This page collects calculated distance to the site's neighbours, substitution energy and change in volume per atom for 9 point defects in crystals that contain arsenic. The calculations were carried out in the unnamed plane-wave code at the r2SCAN+rVV10 level.

| crystal | crystal structure | defect | mean distance to neighbours (Å) | substitution energy (eV) | change in volume (%) |
|---|---|---|---|---|---|
| TaAs | I4_1md | Pb-doped, cell of 36 atoms | 2.74 | 3.497 | 1.43 |
| AlAs | NiAs type | Ge-doped, cell of 48 atoms | 2.66 | 1.326 | 0.49 |
| Cu3AsS4 | Pmn2_1 | Br-doped, cell of 32 atoms | 2.60 | 0.240 | 2.28 |
| Al3Ga4As5P2 | R3m | In-doped, cell of 42 atoms | 2.58 | 0.386 | 1.23 |
| GaInBiAs | R3m | Zn-doped, cell of 28 atoms | 2.55 | 0.314 | -1.93 |
| ZnSnAs2 | I-42d | Ag-doped, cell of 32 atoms | 2.53 | 1.442 | 0.65 |
| Al8SbAs7 | C2 | Zn-doped, cell of 32 atoms | 2.48 | 1.280 | -0.22 |
| Ga3InAs4 | Amm2 | Zn-doped, cell of 32 atoms | 2.41 | 0.428 | -1.78 |
| Ga7Sb3As4 | R3 | N-doped, cell of 28 atoms | 2.04 | 1.134 | -4.54 |

- For Pb-doped TaAs, a substitution energy of 3.497 eV is calculated, which is the highest in the table. The lowest substitution energy is that of Br-doped Cu3AsS4, 0.240 eV.
- The distance to the site's neighbours cannot be told from the substitution energy here, since no clear relation between the two is found.
- The mean substitution energy is 0.566 eV for the 4 crystals that contain gallium and 1.557 eV for all others.

All defects are taken as neutral. Their energies are given for atoms exchanged with the pure elements.